# Table of longitudinal speed of sound, Poisson's ratio, formation energy and bulk modulus for crystals that contain ruthenium

This table collects the calculated longitudinal speed of sound, Poisson's ratio, formation energy and bulk modulus of 10 crystals that contain ruthenium. All values come from MACE-MPA-0 calculations carried out in MACE 0.3.16.

| crystal | longitudinal speed of sound (km/s) | Poisson's ratio | formation energy (eV/atom) | bulk modulus (GPa) |
|---|---|---|---|---|
| RuOs3GeSn3 (P1) | 4.431 | 0.3042 | 0.19 | 167 |
| CoRu2Sn (Heusler) | 5.259 | 0.3340 | 0.12 | 199 |
| Zn2RhRu (Heusler) | 4.945 | 0.2942 | -0.10 | 150 |
| TaNbRu2 (P4/mmm) | 4.873 | 0.3539 | -0.28 | 202 |
| SrTaRu2Si2 (P4mm) | 3.979 | 0.2961 | -0.29 | 72 |
| NiRuSiGe (P4mm) | 5.253 | 0.4027 | -0.30 | 184 |
| IrRu3Se8 (R-3) | 6.014 | 0.2527 | -0.42 | 173 |
| Ru3PbO8 (C2/m) | 5.817 | 0.3322 | -1.10 | 166 |
| BaSrLaRuO6 (R3) | 5.311 | 0.3425 | -2.51 | 114 |
| BaSrZrRuO6 (Cm) | 5.796 | 0.2957 | -2.52 | 125 |

- On the whole, a higher longitudinal speed of sound goes with a lower formation energy.
- The tendency does not hold for CoRu2Sn and SrTaRu2Si2. Here the crystal with the higher longitudinal speed of sound, CoRu2Sn (5.259 km/s against 3.979 km/s), has the higher formation energy (0.12 eV/atom against -0.29 eV/atom).
- IrRu3Se8 and BaSrLaRuO6 likewise break the trend. The longitudinal speed of sound of IrRu3Se8 is higher, at 6.014 km/s compared with 5.311 km/s, whereas its formation energy is higher: -0.42 eV/atom against -2.51 eV/atom for BaSrLaRuO6.
- Averaged over the 3 crystals that contain oxygen, the formation energy is -2.04 eV/atom. For the others the mean is -0.15 eV/atom.